**Computed distance to the site's neighbours, change in volume per atom and maximum gap near the Fermi level of point defects in crystals that contain indium**

The following table summarizes calculated distance to the site's neighbours, change in volume per atom and maximum gap near the Fermi level for 12 point defects in crystals that contain indium. The calculations employed r2SCAN as implemented in VASP 6.6.1.

| crystal | crystal structure | defect | mean distance to neighbours (Å) | change in volume (%) | max. gap near the Fermi level (eV) |
|---|---|---|---|---|---|
| AlInB2P4 | Amm2 | Si-doped, cell of 32 atoms | 2.27 | -0.8 | 0.43 |
| AlInCdO4 | Imma | N-doped, cell of 28 atoms | 2.11 | 0.4 | 0.39 |
| Sc3InN4 | P2/c | Pb-doped, cell of 32 atoms | 2.41 | 1.8 | 0.85 |
| InCuTe2 | I-42d | Cd-doped, cell of 32 atoms | 2.83 | 3.0 | 0.33 |
| YScInN3 | I4mm | C-doped, cell of 30 atoms | 2.39 | 0.9 | 0.39 |
| Al3InSb2AsP | Pmm2 | Si-doped, cell of 32 atoms | 2.48 | 0.0 | 0.92 |
| Ga2InAs3 | Pmm2 | 8.33% C | 2.06 | -5.0 | 0.35 |
| GaInN2 | R3m | Se-doped, cell of 28 atoms | 2.48 | 5.7 | 0.31 |
| ScAl2InS6 | R3 | 12.5% Hg | 2.67 | 2.0 | 1.99 |
| In6SbAs2P3 | P31m | Sn-doped, cell of 36 atoms | 2.67 | 0.9 | 0.23 |
| Ga3In2As5 | Cm | 16.7% Ge | 2.52 | -0.4 | 0.25 |
| AlIn4As3P2 | R3m | 8.33% Cd | 2.58 | -0.3 | 0.67 |

- Of all entries, ScAl2InS6 with 12.5% Hg shows the largest maximum gap near the Fermi level, 1.99 eV, whereas the maximum gap near the Fermi level of Sn-doped In6SbAs2P3, 0.23 eV, is the smallest.
- The distance to the site's neighbours and the maximum gap near the Fermi level do not appear to be correlated in any systematic way for these crystals.
- For the 3 entries that contain scandium, the mean maximum gap near the Fermi level amounts to 1.08 eV, as against 0.43 eV for the rest.